In a series of UPET 0.3.1 calculations with PET-OMAD-S, the Grüneisen parameter and Debye temperature were determined for 8 crystals of two elements, and the table summarizes the outcome.

| crystal | structure | Grüneisen parameter at 300 K | elastic Debye temperature (K) |
|---|---|---|---|
| Si7C | Amm2 | 0.2 | 622.22 |
| BaB6 | Pm-3m | 0.4 | 852.88 |
| AlN | P4_2/mnm | 0.7 | 812.68 |
| YTe | WC type | 1.4 | 277.24 |
| LiGa | Fd-3m | 1.6 | 330.25 |
| Al2Au | antifluorite | 1.7 | 276.74 |
| AlMo | Cmmm | 1.8 | 458.61 |
| AgAu3 | Cu3Au type | 2.9 | 169.01 |

The Grüneisen parameter and the Debye temperature broadly move in opposite directions, so that crystals whose Grüneisen parameter is larger usually have a lower Debye temperature. One pair that departs from this trend is AlMo and YTe. Although the Grüneisen parameter of AlMo is larger (1.8 compared with 1.4), its Debye temperature of 458.61 K is higher than the 277.24 K found for YTe.